### Crystals of space group Immm: density and minimum optical phonon frequency

The 7 crystals of space group Immm in the following table are characterised by their density and minimum optical phonon frequency, each value being the result of a calculation with PET-OMat-S in UPET.

| crystal | density (g/cm³) | min. optical phonon at Γ (cm⁻¹) |
|---|---|---|
| Ti4NbN5 | 5.9 | 129.63 |
| Zr2Hf2TiN5 | 9.5 | 112.02 |
| Ru2MoSi6 | 6.4 | 100.84 |
| CuAg3Sn2 | 8.7 | 55.34 |
| Zr3HfO8 | 6.2 | 47.93 |
| Si3SnO8 | 5.0 | -137.21 |
| V2MoN3 | 7.2 | -256.53 |

As far as this set of crystals is concerned, the minimum optical phonon frequency gives no clear indication of the density. The densities range from 5.0 g/cm³ for Si3SnO8 up to 9.5 g/cm³ for Zr2Hf2TiN5. The phonon frequencies are listed in the table below, with imaginary frequencies written as negative numbers by convention, so any negative entry marks a structure that is unstable in this form.